Crystals that contain aluminium: band gaps

We ran HSE06 calculations in VASP 6.6.1 for 11 crystals that contain aluminium, and the table gives their band gaps. All structures used here come from a prior relaxation with PBE. The column for mean atomic mass is taken from the formula, not from the calculations.

| crystal | mean atomic mass (u) | band gap (eV) |
|---|---|---|
| Sc3AlGa4S12 (R3) | 41 | 2.147 |
| RbAlF4 (P4/mbm) | 31 | 9.098 |
| Al3SbP2 (P3m1) | 44 | 0.979 |
| AlAgO2 (R-3m) | 42 | 2.752 |
| AlInP2 (R3m) | 51 | 2.124 |
| YSc2AlN4 (Cm) | 33 | 1.470 |
| AlGa2Sb2P (P3m1) | 73 | 0.000 |
| Ga3AlAs4 (P-43m) | 67 | 1.382 |
| Al3In3SbAs3P2 (P31m) | 69 | 1.385 |
| Al2Ga2Sb3As (R3m) | 79 | 0.964 |
| AlInAsP (R3m) | 62 | 1.387 |

The mean atomic mass and the band gap tend to move in opposite directions: a higher mean atomic mass usually comes with a smaller band gap. AlAgO2 and YSc2AlN4 go against this. The mean atomic mass is 42 u for AlAgO2 and 33 u for YSc2AlN4, while the band gap is 2.752 eV for AlAgO2 and 1.470 eV for YSc2AlN4, so AlAgO2 has the larger band gap despite its higher mean atomic mass. The same happens for Al3In3SbAs3P2 and Al3SbP2. Although Al3In3SbAs3P2 has the higher mean atomic mass of the two (69 u for Al3In3SbAs3P2, 44 u for Al3SbP2), its band gap is larger, with 1.385 eV against 0.979 eV for Al3SbP2.